**Table of density of states near the Fermi level and substitution energy for carbon-doped crystals that contain nitrogen**

All values in the table were calculated with PBEsol in VASP and give the density of states near the Fermi level and substitution energy of 19 carbon-doped crystals that contain nitrogen.

\begin{tabular}{lrrrr}
\hline
crystal & crystal structure & defect & DOS within 0.4 eV of the Fermi level (states/eV per atom) & substitution energy (eV) \\
\hline
La2TiMoN4 & P-6m2 & C-doped, cell of 32 atoms & 0.232 & 2.68 \\
Ti2N & I4\_1/amd & C-doped, cell of 30 atoms & 0.476 & 2.34 \\
Zr2N & P4\_2/mnm & C-doped, cell of 24 atoms & 0.528 & 2.20 \\
ZrTiN & Pmn2\_1 & C-doped, cell of 24 atoms & 0.572 & 2.18 \\
AlGa4P2N3 & R3m & C-doped, cell of 30 atoms & 0.069 & 2.06 \\
AlGaPN & Pm & C-doped, cell of 32 atoms & 0.100 & 2.06 \\
Ti2AlN & P6\_3/mmc & C-doped, cell of 32 atoms & 0.441 & 2.06 \\
HfTi3N4 & R-3m & C-doped, cell of 32 atoms & 0.372 & 1.82 \\
ZrNbN2 & P-6m2 & C-doped, cell of 36 atoms & 0.379 & 1.73 \\
HfTaNb2N4 & P3m1 & C-doped, cell of 32 atoms & 0.238 & 1.65 \\
HfTiN2 & Pmmm & C-doped, +0.5\% biaxial strain in the (100) plane, cell of 32 atoms & 0.382 & 1.59 \\
Ti4NbN5 & C2/m & C-doped, cell of 30 atoms & 0.410 & 1.59 \\
Ti4MoN5 & C2/m & C-doped, cell of 30 atoms & 0.399 & 1.44 \\
Ti2TaWN4 & P3m1 & C-doped, cell of 32 atoms & 0.420 & 1.32 \\
HfMoN2 & P-6m2 & C-doped, cell of 36 atoms & 0.260 & 1.13 \\
TaNbN & P3m1 & C-doped, cell of 27 atoms & 0.407 & 0.87 \\
SrN2 & I4/mmm & C-doped, cell of 24 atoms & 0.477 & 0.42 \\
W4MoN5 & P-6m2 & C-doped, cell of 40 atoms & 0.511 & -0.28 \\
B4PN3 & Pmm2 & C-doped, cell of 32 atoms & 0.035 & -1.94 \\
\hline
\end{tabular}

In the table, the highest substitution energy belongs to C-doped La2TiMoN4 (2.68 eV) and the lowest substitution energy to C-doped B4PN3 (-1.94 eV). The substitution energy and the density of states near the Fermi level show no clear relation in this table.